We calculate the longitudinal speed of sound and mean nearest-neighbour distance of 9 crystals of two elements with PET-OMAD-S, running UPET 0.3.1, and collect the results in this table.

| crystal | structure | longitudinal speed of sound (km/s) | mean nearest-neighbour distance (Å) |
|---|---|---|---|
| NbN | WC type | 8.10 | 2.2172 |
| CoBi | NiAs type | 3.91 | 2.6379 |
| AlRu | NiAs type | 5.69 | 2.5566 |
| LiPb | CsCl type | 2.49 | 3.0388 |
| ZrW2 | cubic Laves | 4.67 | 2.8348 |
| ZrS2 | P2_1/c | 4.99 | 2.5339 |
| Zr6C5 | C2/m | 7.10 | 2.2494 |
| PbCl2 | fluorite | 3.22 | 2.9987 |
| TaW7 | Im-3m | 4.73 | 2.7440 |

NbN has the highest longitudinal speed of sound in the table, at 8.10 km/s, and LiPb has the lowest, at 2.49 km/s. In most cases, a crystal whose mean nearest-neighbour distance is larger has a lower longitudinal speed of sound. AlRu and ZrS2 run against this tendency: AlRu has the larger mean nearest-neighbour distance (2.5566 Å against 2.5339 Å), yet its longitudinal speed of sound is higher (5.69 km/s against 4.99 km/s).